The data cover 10 crystals that contain niobium. Their mean nearest-neighbour distance and c-axis phonon-limited resistivity at 300 K were computed in the unnamed code at the PBEsol level. The column with the mean atomic mass comes from the formula alone.

```
crystal   structure  mean nearest-neighbour distance (Å)  c-axis phonon-limited resistivity at 300 K (μΩ cm)  mean atomic mass (u)
Nb3W         P4/mmm                                2.802                                                11.0                115.64
TiNbB          P3m1                                2.216                                                76.0                 50.53
Zr3NbN4       P-6m2                                2.236                                                13.5                 52.83
NbNiGe       P6_3mc                                2.459                                                24.3                 74.74
Nb2CuRu      I4/mmm                                2.744                                                33.5                 87.61
Ta2NbMo3     P4/mmm                                2.765                                                 5.1                123.78
ZrNb5N6       P-6m2                                2.195                                                30.7                 53.32
Zr2NbSi2     P4/mbm                                2.578                                                13.4                 66.30
TaNbCN        P-6m2                                2.214                                                60.7                 74.97
Nb2MoN3       P-6m2                                2.192                                                55.9                 53.96
```

TiNbB has the highest c-axis phonon-limited resistivity at 300 K, with 76.0 μΩ cm. Ta2NbMo3 has the lowest, with 5.1 μΩ cm. Crystals with a higher c-axis phonon-limited resistivity at 300 K mostly have a smaller mean nearest-neighbour distance. This is a tendency, and exceptions occur. Against the trend, the mean nearest-neighbour distance of Nb2CuRu is larger than that of Zr3NbN4, at 2.744 Å against 2.236 Å. This holds although the c-axis phonon-limited resistivity at 300 K of Nb2CuRu is higher, at 33.5 μΩ cm against 13.5 μΩ cm.